The density and band gap of crystals of three elements

Below are the density and band gap of 13 crystals of three elements. All values come from calculations with r2SCAN in the unnamed plane-wave code.

```
crystal,density (g/cm³),band gap (eV)
Ca5SeS4 (C2/m),2.9,2.66
MgZrF6 (R-3),3.0,7.60
Zn3BeS4 (P-43m),3.8,3.39
MgSiO3 (Imm2),3.9,5.56
Si3Ge2C (Cm),3.9,0.00
ZnCdTe2 (Cm),5.7,1.37
LaYO3 (P3m1),6.1,4.47
ZrCoAs (P-42m),7.3,0.00
Al3RhRu2 (Cmmm),8.1,0.00
ZrTaC2 (P-4m2),8.1,0.00
HfSnO3 (cubic perovskite),8.2,2.12
HfNbO4 (I4_1/a),8.4,0.00
GaRu3Ge2 (P6_3/mmc),8.6,0.00
```

On the whole, the band gap and the density move in opposite directions: where the band gap is larger, the density is mostly lower. Not every pair follows the tendency. HfSnO3 has the larger band gap (2.12 eV, compared with 0.00 eV for Si3Ge2C), yet its density is higher (8.2 g/cm³, compared with 3.9 g/cm³).